**Calculated effective hole mass and volume per atom of crystals of space group Cm that contain selenium**

I calculated the effective hole mass and volume per atom of 14 crystals of space group Cm that contain selenium with r2SCAN, running VASP, and set out the values in the table below. I should add that these calculations say nothing about whether each of these crystals can actually be made. Some are known only from calculations.

```
crystal         hole mass (mₑ)  volume per atom (Å³)
In4TeSe2S                 0.34                  29.1
MgCd4HgSeS5               0.42                  25.7
Ge3Sn2Te4Se               0.13                  29.2
Mg2Zn3CdTe2Se4            0.39                  26.8
AlInSe3                   0.85                  24.6
ZnHgSe2                   0.14                  26.0
Cd3Pb9Te6SeS5             0.39                  29.2
Mg3CdSe4                  0.74                  26.9
Cd2SeS                    0.37                  27.2
Cs4Te5Se                  2.18                  46.5
Cd6TeSe4S                 0.31                  29.3
ZnCd4SeS4                 0.38                  24.8
Zn3Cd2SeS4                0.38                  22.4
MgZn2CdSeS3               0.48                  22.5
```

For these crystals, volume per atom and effective hole mass seem to vary independently of one another.